This table covers 8 crystals that contain calcium. It shows minimum direct gaps. These were computed with WC, using FLEUR. Before these calculations, the structures had been relaxed with HSE06. Mean atomic mass comes from the formula alone. No calculation is needed.

| crystal | structure | mean atomic mass (u) | minimum direct gap (eV) |
|---|---|---|---|
| CaAl2Te4 | P-42m | 86.35 | 1.4 |
| Ca5TeSe4 | I4/m | 64.39 | 2.3 |
| Ca2NbAlO6 | Fm-3m | 29.60 | 3.1 |
| CaBr2 | fluorite | 66.63 | 3.8 |
| SrCaO2 | P4/mmm | 39.92 | 3.3 |
| CaCu2S2 | P-3m1 | 46.26 | 1.0 |
| CaTiO3 | I4/mcm | 27.19 | 2.3 |
| Ca2GeO4 | I4/mmm | 30.97 | 3.8 |

Consider the 4 crystals that contain oxygen. On average their minimum direct gap is 3.1 eV. The remaining crystals average 2.1 eV. There is no clear link between minimum direct gap and mean atomic mass in these data.